The table lists the mean nearest-neighbour distance, work function and maximum atomic spin moment of 8 films with (10-10) faces. We calculate all values with LDA in SIESTA.

```
crystal                             film  mean nearest-neighbour distance (Å)  work function (eV)  max. spin moment of an atom (μB)
Cr3Te2Se(10-10)  10 Å, Se at the surface                                 2.70                 4.8                               3.6
Cr3Te2S(10-10)    10 Å, S at the surface                                 2.65                 4.7                               3.6
CrTe(10-10)      10 Å, Te at the surface                                 2.74                 4.7                               3.6
CrPtBiSb(10-10)   7 Å, Bi at the surface                                 2.70                 4.4                               3.1
CrPtSb2(10-10)    7 Å, Sb at the surface                                 2.69                 4.8                               3.1
CrPtSbAs(10-10)   7 Å, As at the surface                                 2.61                 5.0                               3.1
CrPtSbP(10-10)     7 Å, P at the surface                                 2.54                 5.0                               3.0
NiPd(10-10)       9 Å, Ni at the surface                                 2.45                 4.9                               0.8
```

Crystals with a larger maximum atomic spin moment tend to have a larger mean nearest-neighbour distance as well. Cr3Te2S(10-10) does not follow this trend. Its maximum atomic spin moment is larger than that of CrPtBiSb(10-10) (3.6 μB against 3.1 μB), but its mean nearest-neighbour distance is smaller (2.65 Å against 2.70 Å). The mean nearest-neighbour distance ranges from 2.45 Å for NiPd(10-10) up to 2.74 Å for CrTe(10-10).